**Computed outward shift of the neighbours and maximum shift of a host atom of selected point defects in crystals that contain nitrogen**

The outward shift of the neighbours and maximum shift of a host atom of 11 point defects in crystals that contain nitrogen were obtained from GFN1-xTB calculations performed with tblite and are collected in the table.

```
crystal     crystal structure                                           defect  mean outward shift of neighbours (Å)  max. shift of a host atom (Å)
Ti4C3N                  Pm-3m                C-on-N antisite, cell of 32 atoms                                  0.00                          0.011
Ti6CN5                   P2/m  C-on-N antisite (site 3 of 3), cell of 24 atoms                                  0.00                          0.027
Ti2CN                    R-3m                      C vacancy, cell of 31 atoms                                 -0.01                          0.027
HfTi4N4                  I4/m              Ti-on-Hf antisite, cell of 36 atoms                                 -0.03                          0.049
HfTi4N5                  R-3m              Ti-on-Hf antisite, cell of 40 atoms                                  0.00                          0.056
B2AsN                   P-4m2               As-on-N antisite, cell of 32 atoms                                  0.32                          0.326
Al2In5P5N2               Imm2        P vacancy (site 5 of 5), cell of 27 atoms                                 -0.33                          0.382
In4P3N                  P-43m                      P vacancy, cell of 31 atoms                                 -0.40                          0.439
B3AsN2                   P3m1                     As vacancy, cell of 53 atoms                                 -0.38                          0.508
B4AsN3                   Pmm2                     As vacancy, cell of 31 atoms                                 -0.22                          0.526
ZrSi5N8                   I-4       Si vacancy (site 1 of 2), cell of 27 atoms                                 -0.23                          1.446
```

A larger outward shift of the neighbours is, in most cases, accompanied by a smaller maximum shift of a host atom. The As-on-N antisite in B2AsN goes against this: its outward shift of the neighbours is larger than that of the C vacancy in Ti2CN (0.32 Å against -0.01 Å), yet its maximum shift of a host atom is larger (0.326 Å against 0.027 Å). When the crystals are divided according to whether they contain titanium, mean outward shifts of the neighbours of -0.01 Å (for the 5 that do) and -0.21 Å (for the others) are found. Of all entries, the As-on-N antisite in B2AsN has the largest outward shift of the neighbours and the P vacancy in In4P3N the smallest, with 0.32 Å and -0.40 Å respectively.